A table of band gaps for crystals that contain thallium

In this section we turn to 8 crystals that contain thallium, whose band gaps were calculated with r2SCAN+rVV10 using VASP 6.6.1 and are set out in the table below. It should be said that the structures were not relaxed in these calculations but had been relaxed beforehand with rev-vdW-DF2. The mean atomic mass in the table is not a result of the calculations but follows directly from the chemical formula.

| crystal | band gap (eV) | mean atomic mass (u) |
|---|---|---|
| TlI (Cmcm) | 2.4 | 166 |
| Tl2SbBr (P-6m2) | 0.0 | 153 |
| Tl2O (R-3m) | 0.7 | 142 |
| LuTlPI (R3m) | 1.9 | 134 |
| Tl4GeC2 (R3m) | 0.0 | 131 |
| AlTlBr4 (C2/m) | 2.9 | 92 |
| Ti2Tl2AsPSe10 (Cm) | 0.7 | 88 |
| AlTlPN (P3m1) | 0.0 | 69 |

If one sets the mean atomic mass against the band gap, no consistent pattern emerges for these crystals.